**Crystals that contain cadmium: longitudinal speed of sound, Poisson's ratio and shear modulus**

This table holds calculated values for 13 crystals that contain cadmium. It gives their longitudinal speed of sound, Poisson's ratio and shear modulus. Stillinger-Weber in LAMMPS was used.

| crystal | structure | longitudinal speed of sound (km/s) | Poisson's ratio | shear modulus (GPa) |
|---|---|---|---|---|
| ZnCd3SeS3 | Pm | 4.86 | 0.2484 | 39 |
| Zn8Cd2TeSe4S5 | Pm | 4.97 | 0.3072 | 34 |
| Cd5Se4S | R3m | 4.21 | 0.2500 | 33 |
| ZnCd2HgSe2S2 | P3m1 | 4.25 | 0.2779 | 33 |
| Cd6Se5S | P31m | 4.19 | 0.2502 | 33 |
| Cd4Hg4SeS7 | Pm | 4.04 | 0.2873 | 31 |
| ZnCd4Se5 | Cm | 4.14 | 0.2670 | 31 |
| Cd6TeSe5 | Cm | 3.93 | 0.2647 | 29 |
| Zn3Cd3Te4S2 | Pm | 4.16 | 0.3077 | 26 |
| Zn3Cd2Te3Se2 | Cm | 4.00 | 0.3053 | 26 |
| ZnCdHgSe3 | C222_1 | 3.71 | 0.3071 | 25 |
| HgCdSe2 | P6_3mc | 3.49 | 0.2975 | 25 |
| Zn3CdTe3Se | P3m1 | 3.81 | 0.3184 | 22 |

The longitudinal speed of sound ranges from 3.49 km/s for HgCdSe2 to 4.97 km/s for Zn8Cd2TeSe4S5. Crystals with a higher longitudinal speed of sound mostly have a higher shear modulus. The tendency does not hold for Zn3Cd3Te4S2 and Cd4Hg4SeS7. The longitudinal speed of sound of Zn3Cd3Te4S2 is higher (4.16 km/s, against 4.04 km/s for Cd4Hg4SeS7). Its shear modulus is lower (26 GPa, against 31 GPa).

Some of these crystals exist only on paper. Calculations of this kind do not show which ones can be made.